For 17 crystals that contain tin, the density and mean nearest-neighbour distance were calculated with PET-OMAD-S using UPET. The results are collected in the following table. The mean atomic mass is derived from the formula alone and does not come from the calculations.

```
crystal            density (g/cm³)  mean atomic mass (u)  mean nearest-neighbour distance (Å)
LuRu2Sn (Heusler)             12.2                 124.0                               2.7957
Cu2PdSn (P2_1/m)              10.1                  88.1                               2.6026
LiAg2Sn (Heusler)              8.1                  85.3                               2.8337
SnPb5Se2S4 (C2/m)              7.6                 120.1                               2.9386
V3Sn (P6_3/mmc)                7.5                  67.9                               2.5785
WSnO5 (Pmn2_1)                 6.5                  54.6                               1.8860
Sn4Te2SeS (P2/m)               6.3                 105.1                               2.9769
Ge3Sn5C2 (I-4m2)               6.1                  83.5                               2.4307
Sn3N4 (P6_3/m)                 5.9                  58.9                               2.0307
NbSnS2 (P6_3/mmc)              5.6                  68.9                               2.5360
Ge3Sn (R3m)                    5.4                  84.1                               2.5067
Zr3Sn3N8 (P-6)                 5.2                  53.0                               2.0398
MgSn5As4 (P-42m)               5.2                  91.8                               2.8277
SiGe6Sn (Cm)                   5.1                  72.8                               2.4550
Si3Ge2Sn (P3m1)                4.2                  58.0                               2.4261
Si2Sn (Imma)                   4.0                  58.3                               2.4329
Si3Sn (P3)                     3.6                  50.7                               2.4107
```

Sn4Te2SeS shows the largest mean nearest-neighbour distance, 2.9769 Å, whereas WSnO5 shows the smallest, 1.8860 Å. In most cases, a crystal with a higher mean atomic mass also has a larger mean nearest-neighbour distance. Comparing Ge3Sn5C2 with V3Sn gives a counterexample. The mean atomic mass is higher for Ge3Sn5C2 (83.5 u against 67.9 u), while the mean nearest-neighbour distance is smaller (2.4307 Å against 2.5785 Å).